## Calculated maximum atomic spin moment and maximum gap near the Fermi level for point defects in crystals that contain zirconium

Calculations with mBJ in VASP were carried out for 11 point defects in crystals that contain zirconium. The table lists the resulting maximum atomic spin moment and maximum gap near the Fermi level. The structures were not relaxed in these runs. They had been relaxed earlier with PBEsol.

| crystal | crystal structure | defect | max. spin moment of an atom (μB) | max. gap near the Fermi level (eV) |
|---|---|---|---|---|
| ZrHfSi2O8 | I-4m2 | 16.7% Ga | 0.2 | 5.446 |
| ZrTi3O8 | C222 | Ta-doped, cell of 36 atoms | 0.2 | 2.924 |
| ZrHf3O8 | Pmm2 | In-doped, cell of 24 atoms | 0.2 | 4.975 |
| ZrSiC2 | R3m | B-doped, +3.6% biaxial strain in the (0001) plane, cell of 28 atoms | 0.3 | 0.925 |
| Li2ZrTeO6 | R3 | Zr-on-Te antisite, cell of 40 atoms | 0.5 | 2.733 |
| ZrGePb2O6 | I4mm | 8.33% N | 0.7 | 1.862 |
| Sr2ZrTiO6 | I4/m | 16.7% F | 0.8 | 3.624 |
| ZrHfO4 | P-4m2 | Ta-doped, cell of 24 atoms | 0.8 | 4.420 |
| Zr3HfO8 | I-42m | Ta-doped, cell of 24 atoms | 0.8 | 4.326 |
| Zr2HfTiO8 | Pm | H interstitial, cell of 25 atoms | 0.8 | 3.309 |
| ZrO2 | P4_2/nmc | Nb-doped, cell of 24 atoms | 0.9 | 3.256 |

The maximum atomic spin moment did not follow the maximum gap near the Fermi level in any evident way. Of the entries, 5 contain hafnium. Their mean maximum gap near the Fermi level was 4.495 eV, against 2.554 eV for the others.